### Notes on films with (100) faces that contain aluminium: surface energy, band gap and mean nearest-neighbour distance

We consider 7 films with (100) faces that contain aluminium. Their surface energy, band gap and mean nearest-neighbour distance were computed in the unnamed code at the r2SCAN+D3(BJ)-ATM level and are listed below.

<table>
<tr><th>crystal</th><th>crystal structure</th><th>film</th><th>surface energy (J/m²)</th><th>band gap (eV)</th><th>mean nearest-neighbour distance (Å)</th></tr>
<tr><td>TiAl2(100)</td><td>Cmmm</td><td>5.9 Å</td><td>2.079</td><td>0.000</td><td>2.7437</td></tr>
<tr><td>AlCu8(100)</td><td>I4/mmm</td><td>7.6 Å</td><td>2.040</td><td>0.000</td><td>2.4699</td></tr>
<tr><td>Al2GaInN4(100)</td><td>I-4</td><td>11.4 Å</td><td>3.038</td><td>0.627</td><td>1.8802</td></tr>
<tr><td>AlGa2As3(100)</td><td>Imm2</td><td>4.0 Å</td><td>0.716</td><td>1.996</td><td>2.3844</td></tr>
<tr><td>ZnAlNO(100)</td><td>Pca2_1</td><td>8.2 Å</td><td>1.871</td><td>2.246</td><td>1.8118</td></tr>
<tr><td>SrAlGaSe4(100)</td><td>P4/nbm</td><td>15.3 Å</td><td>0.357</td><td>2.499</td><td>2.5137</td></tr>
<tr><td>Al2O3(100)</td><td>C2/m</td><td>17.4 Å</td><td>0.958</td><td>5.271</td><td>1.7807</td></tr>
</table>

The band gap and the surface energy tend to move in opposite directions. Where the band gap is larger, the surface energy is mostly lower. Al2GaInN4(100) is an exception. Its band gap is larger than that of AlCu8(100) (0.627 eV against 0.000 eV). Yet its surface energy, 3.038 J/m², is higher than that of AlCu8(100), 2.040 J/m².